The table lists the net spin moments per atom of 9 crystals that contain tellurium, calculated with HSE06 in VASP 6.6.1. All structures had been relaxed with PBE+D3(BJ) prior to the calculations. Unlike the other columns, the mean atomic mass follows directly from the formula.

| crystal | structure | net moment per atom (μB) | mean atomic mass (u) |
|---|---|---|---|
| PrBiTe2Cl2 | P4mm | 0.3 | 112.67 |
| VPt2Te6 | C2/m | 0.2 | 134.08 |
| TiPTe3 | R-3 | 0.2 | 92.33 |
| CrSiTe3 | R-3 | 0.6 | 92.58 |
| VTe2 | CdI2 type | 0.5 | 102.05 |
| MnBi2Te4 | R-3m | 0.7 | 140.47 |
| TiPt2Te5Se | P3m1 | 0.1 | 128.33 |
| CrGeTe3 | R-3 | 0.6 | 101.49 |
| MnBi2Te2Se2 | R-3m | 0.7 | 126.58 |

Of the listed crystals, 3 contain bismuth. Their mean net spin moment per atom is 0.6 μB, against 0.4 μB for the remainder. The net spin moment per atom and the mean atomic mass show no consistent connection here.